For 17 gallium-doped crystals, the density of states near the Fermi level, distance to the site's neighbours and change in volume per atom below were calculated with PBEsol using the unnamed code.

| crystal | crystal structure | defect | DOS within 0.4 eV of the Fermi level (states/eV per atom) | mean distance to neighbours (Å) | change in volume (%) |
|---|---|---|---|---|---|
| CoPtSiGe | Pmc2_1 | Ga-doped, cell of 32 atoms | 0.300 | 2.627 | 1.900 |
| PbO2 | Pnma | Ga-doped, cell of 24 atoms | 0.698 | 2.159 | −1.762 |
| ThLaPt4Si4 | Cmmm | Ga-doped, cell of 30 atoms | 0.552 | 2.582 | 0.947 |
| WSi2 | I4/mmm | Ga-doped, cell of 27 atoms | 0.205 | 2.668 | 1.483 |
| EuZn2Sb2 | P-3m1 | Ga-doped, −2% biaxial strain in the (0001) plane, cell of 30 atoms | 1.042 | 2.698 | −0.099 |
| TaSi4C5 | P3m1 | Ga-doped, cell of 40 atoms | 0.108 | 2.029 | −0.867 |
| MoN | P6_3/mmc | Ga-doped, cell of 32 atoms | 0.388 | 2.274 | 0.512 |
| ScB2 | P6/mmm | Ga-doped, cell of 24 atoms | 0.313 | 2.002 | 4.850 |
| In | I4/mmm | Ga-doped, cell of 32 atoms | 0.414 | 3.256 | −0.875 |
| AlB2 | P6/mmm | Ga-doped, cell of 72 atoms | 0.127 | 1.967 | 2.394 |
| Co13Pt3 | P-6m2 | Ga-doped, cell of 48 atoms | 1.034 | 2.545 | −0.520 |
| Au | I4/mmm | Ga-doped, cell of 36 atoms | 0.290 | 2.861 | −0.204 |
| FeCo3B4 | Pm | Ga-doped, cell of 32 atoms | 0.461 | 2.243 | 1.494 |
| Si2Ge3C | P3m1 | Ga-doped, cell of 54 atoms | 0.111 | 2.327 | 0.003 |
| Cu | fcc | Ga-doped, cell of 27 atoms | 0.284 | 2.542 | 0.858 |
| TaNb3Al12 | P2/m | Ga-doped, cell of 32 atoms | 0.174 | 2.814 | −0.025 |
| ZnBe6Ni | R-3m | Ga-doped, cell of 32 atoms | 0.186 | 2.528 | 3.346 |

Of these crystals, Ga-doped EuZn2Sb2 has the highest density of states near the Fermi level, at 1.042 states/eV per atom, and Ga-doped TaSi4C5 the lowest density of states near the Fermi level, at 0.108 states/eV per atom. No clear link between density of states near the Fermi level and change in volume per atom appears here.